This table covers 12 films with (110) faces. For each, the mean nearest-neighbour distance, surface energy, density of states near the Fermi level and work function were computed with r2SCAN+D3(BJ). The unnamed code was used.

\begin{tabular}{lrrrrrr}
\hline
crystal & crystal structure & film & mean nearest-neighbour distance (Å) & surface energy (J/m²) & DOS within 0.2 eV of the Fermi level (states/eV per atom) & work function (eV) \\
\hline
TaC(110) & rock salt & 14.1 Å & 2.1744 & 3.9 & 0.354 & 3.992 \\
TiSi2(110) & Fddd & 6.2 Å & 2.3783 & 2.5 & 0.442 & 4.890 \\
TiAlCu2(110) & Heusler & 6.3 Å & 2.5544 & 2.4 & 0.790 & 4.602 \\
Zr3Si(110) & P4\_2/n & 7.7 Å & 2.7544 & 2.1 & 0.910 & 3.364 \\
Zr4AgAu(110) & P4/mmm & 4.6 Å & 2.8375 & 2.0 & 1.228 & 4.002 \\
IrO2(110) & rutile & 6.3 Å & 1.9438 & 2.0 & 0.569 & 5.987 \\
Ti4Al5Ag(110) & P4/mmm & 4.0 Å & 2.6768 & 1.9 & 1.351 & 3.980 \\
HfCd(110) & P4/nmm & 8.6 Å & 2.9825 & 1.8 & 0.743 & 3.757 \\
LaSe(110) & rock salt & 17.0 Å & 3.0030 & 1.2 & 0.679 & 2.309 \\
LiAl(110) & Fd-3m & 11.2 Å & 2.6923 & 1.0 & 0.220 & 4.104 \\
LiAg(110) & CsCl type & 8.9 Å & 2.6863 & 1.0 & 0.294 & 3.401 \\
AgSe(110) & zinc blende & 19.0 Å & 2.5186 & 0.5 & 0.851 & 6.025 \\
\hline
\end{tabular}

- In most cases, a larger mean nearest-neighbour distance goes with a smaller work function. Exceptions may occur.
- TiAlCu2(110) is an exception. Its mean nearest-neighbour distance is larger than that of TaC(110) (2.5544 Å against 2.1744 Å). Yet its work function, 4.602 eV, is larger than that of TaC(110), 3.992 eV.
- A further exception is given by Zr4AgAu(110) and LiAg(110). The mean nearest-neighbour distance of Zr4AgAu(110) is larger, 2.8375 Å compared with 2.6863 Å. Its work function, however, is larger: 4.002 eV for Zr4AgAu(110), 3.401 eV for LiAg(110).
- The mean nearest-neighbour distance ranges from 1.9438 Å for IrO2(110) to 3.0030 Å for LaSe(110).